# Table of mean nearest-neighbour distance, minimum direct gap and effective hole mass for crystals of four elements

The table lists mean nearest-neighbour distance, minimum direct gap and effective hole mass for 11 crystals of four elements, all calculated with revTPSS in VASP.

```json
[
  {"crystal": "CdPb4Te4Se", "structure": "R3m", "mean nearest-neighbour distance (Å)": 3.133, "minimum direct gap (eV)": 0.78, "hole mass (mₑ)": 0.253},
  {"crystal": "HgPb4Te4Se", "structure": "R3m", "mean nearest-neighbour distance (Å)": 3.124, "minimum direct gap (eV)": 0.84, "hole mass (mₑ)": 0.761},
  {"crystal": "Zn3TeSeS", "structure": "Imm2", "mean nearest-neighbour distance (Å)": 2.428, "minimum direct gap (eV)": 1.34, "hole mass (mₑ)": 0.265},
  {"crystal": "AlGaIn2P4", "structure": "I-4", "mean nearest-neighbour distance (Å)": 2.418, "minimum direct gap (eV)": 1.57, "hole mass (mₑ)": 0.231},
  {"crystal": "Sr2NbBiO6", "structure": "I4/m", "mean nearest-neighbour distance (Å)": 2.168, "minimum direct gap (eV)": 1.97, "hole mass (mₑ)": 0.406},
  {"crystal": "Sr2ScNbO6", "structure": "I4/m", "mean nearest-neighbour distance (Å)": 2.143, "minimum direct gap (eV)": 3.03, "hole mass (mₑ)": 2.176},
  {"crystal": "ZrSnPb2O6", "structure": "R3m", "mean nearest-neighbour distance (Å)": 2.137, "minimum direct gap (eV)": 2.93, "hole mass (mₑ)": 0.848},
  {"crystal": "KScSn2O6", "structure": "Amm2", "mean nearest-neighbour distance (Å)": 2.117, "minimum direct gap (eV)": 2.09, "hole mass (mₑ)": 1.599},
  {"crystal": "LaAl2BiO6", "structure": "P-3m1", "mean nearest-neighbour distance (Å)": 1.968, "minimum direct gap (eV)": 2.53, "hole mass (mₑ)": 1.889},
  {"crystal": "Li2SnTeO6", "structure": "R3", "mean nearest-neighbour distance (Å)": 1.959, "minimum direct gap (eV)": 2.20, "hole mass (mₑ)": 2.414},
  {"crystal": "Hf2SiGeO8", "structure": "Imm2", "mean nearest-neighbour distance (Å)": 1.873, "minimum direct gap (eV)": 2.41, "hole mass (mₑ)": 1.685}
]
```

Of the crystals listed, Li2SnTeO6 had the largest effective hole mass, 2.414 mₑ, and AlGaIn2P4 the smallest effective hole mass, 0.231 mₑ. A tendency showed between effective hole mass and mean nearest-neighbour distance: as one rose, the other mostly fell. Against this tendency, HgPb4Te4Se had a larger effective hole mass than AlGaIn2P4 (0.761 mₑ and 0.231 mₑ) but a larger mean nearest-neighbour distance (3.124 Å and 2.418 Å). A mean effective hole mass of 1.574 mₑ was found for the 7 crystals that contain oxygen, and of 0.378 mₑ for the others.